Calculated band gaps for crystals that contain magnesium

The values in the table are computed ones: the band gaps of 9 crystals that contain magnesium, from G0W0@LDA runs in ABINIT 10.8.3. Before these calculations, the structures had already been relaxed with r2SCAN. We list the mean atomic mass as well, but it is fixed by the formula and not computed in these runs.

| crystal | band gap (eV) | mean atomic mass (u) |
|---|---|---|
| MgO (zinc blende) | 6.2 | 20.2 |
| Mg3Sb2 (P-3m1) | 0.5 | 63.3 |
| Ca2MgS3 (P-3m1) | 4.3 | 33.4 |
| Ca2MgSe3 (P-3m1) | 3.5 | 56.9 |
| MgO (wurtzite) | 6.1 | 20.2 |
| MgS (zinc blende) | 5.0 | 28.2 |
| CsMgF3 (cubic perovskite) | 10.6 | 42.8 |
| Ca2MgTe3 (P-3m1) | 2.8 | 81.2 |
| MgO (rock salt) | 7.7 | 20.2 |

The largest band gap belongs to CsMgF3 (10.6 eV), the smallest band gap to Mg3Sb2 (0.5 eV). A lower mean atomic mass is usually found in the crystals with a larger band gap, although not in every case. The tendency does not hold for CsMgF3 and MgO (wurtzite). The band gap of CsMgF3 is larger, 10.6 eV compared with 6.1 eV, but its mean atomic mass, 42.8 u, is higher than that of MgO (wurtzite), 20.2 u.